This table holds the maximum zone-centre phonon frequency without LO shift and lattice parameter a that I calculated for 10 crystals with the rutile structure. The calculations were done with PBEsol in the unnamed plane-wave code.

<table>
<tr><th>crystal</th><th>max. phonon at Γ, no LO shift (cm⁻¹)</th><th>a (Å)</th></tr>
<tr><td>RhSe2</td><td>259.9</td><td>5.58</td></tr>
<tr><td>MgBr2</td><td>278.1</td><td>6.34</td></tr>
<tr><td>IrSe2</td><td>284.9</td><td>5.60</td></tr>
<tr><td>MgCl2</td><td>314.5</td><td>5.92</td></tr>
<tr><td>VSe2</td><td>325.9</td><td>5.97</td></tr>
<tr><td>TiS2</td><td>402.6</td><td>5.83</td></tr>
<tr><td>IrS2</td><td>487.3</td><td>5.30</td></tr>
<tr><td>NiF2</td><td>490.0</td><td>4.63</td></tr>
<tr><td>RhO2</td><td>737.9</td><td>4.47</td></tr>
<tr><td>IrO2</td><td>750.4</td><td>4.47</td></tr>
</table>

The lattice parameter a and the maximum zone-centre phonon frequency without LO shift tend to move in opposite directions: a larger lattice parameter a usually comes with a lower maximum zone-centre phonon frequency without LO shift. This does not hold for VSe2 and RhSe2. Although VSe2 has the larger lattice parameter a (5.97 Å against 5.58 Å), its maximum zone-centre phonon frequency without LO shift of 325.9 cm⁻¹ is higher than that of RhSe2, 259.9 cm⁻¹. The series IrO2 4.47 Å, IrS2 5.30 Å, IrSe2 5.60 Å shows the lattice parameter a rising at each step down the group.